Band gap and mean nearest-neighbour distance for a set of crystals that contain lithium: calculated values

Calculations with PBEsol in VASP 6.6.1 were carried out for 18 crystals that contain lithium. The table gives the resulting band gap and mean nearest-neighbour distance.

| crystal | structure | band gap (eV) | mean nearest-neighbour distance (Å) |
|---|---|---|---|
| KLiCrCl6 | F-43m | 0.0 | 2.500 |
| BaLi2Ga2 | I4/mmm | 0.0 | 2.752 |
| Li3Pd | Cu3Au type | 0.0 | 2.717 |
| BaLi9Co2 | P6/mmm | 0.0 | 2.622 |
| LiMg2Au | R-3m | 0.0 | 2.741 |
| Li6BiSb | P4/mmm | 0.4 | 2.836 |
| Li2VCuS4 | P-42m | 1.2 | 2.246 |
| Li2HgGeO4 | C222_1 | 1.5 | 1.871 |
| Li2TaNbO6 | P4/m | 2.0 | 2.047 |
| Rb2Li2Br2O | I4/mmm | 2.0 | 2.567 |
| Cs2LiSbCl6 | Fm-3m | 2.9 | 2.793 |
| K4Li4SeS3 | I4mm | 3.0 | 2.742 |
| Li5SbO5 | C2/m | 3.1 | 1.969 |
| KLiI2 | P4/mmm | 3.4 | 3.294 |
| LiMgHBr2 | P2/m | 3.6 | 2.326 |
| Li4H3Cl | Pm-3m | 3.9 | 2.238 |
| Na5LiBr2Cl4 | C2 | 4.5 | 2.731 |
| Na3LiCl4 | Pm-3m | 5.2 | 2.748 |

Of the crystals in the table, KLiI2 has the largest mean nearest-neighbour distance at 3.294 Å, and Li2HgGeO4 the smallest at 1.871 Å. Sorting the crystals by band gap does not bring out any consistent trend in the mean nearest-neighbour distance.

It is known that PBEsol generally yields band gaps below the measured values. Calculations of this kind do not establish whether all of these crystals can be synthesised, and some of them exist only on paper.